## Crystals that contain tin: calculated formation energy and density

This table collects calculated formation energy and density for 11 crystals that contain tin, obtained with SevenNet-l3i5 in SevenNet.

```
crystal    structure  formation energy (eV/atom)  density (g/cm³)
Si2GeSn           Cm                        0.15            4.109
Cu2AgSn          R3m                        0.07            8.997
AuSn2Sb2        Aea2                       −0.02            8.489
Cu2HgSnS4      I-42m                       −0.30            5.437
Sn4PbTe5      I4/mmm                       −0.32            6.550
CdCu2SnS4      I-42m                       −0.42            4.637
CdSnO3          C2/m                       −1.35            6.483
MgZn2SnO4       C2/m                       −1.45            5.793
SiGeSnO6          P2                       −1.86            3.302
HfGe2SnO8         P2                       −2.02            7.183
Si3SnO8         Imm2                       −2.25            5.022
```

- Of all entries, Cu2AgSn has the highest density, 8.997 g/cm³, and SiGeSnO6 the lowest, 3.302 g/cm³.
- The formation energy does not follow the density in any clear way here.
- The formation energy of Sn4PbTe5 is −0.32 eV/atom and that of CdSnO3 is −1.35 eV/atom, although their density is nearly the same: 6.550 g/cm³ against 6.483 g/cm³.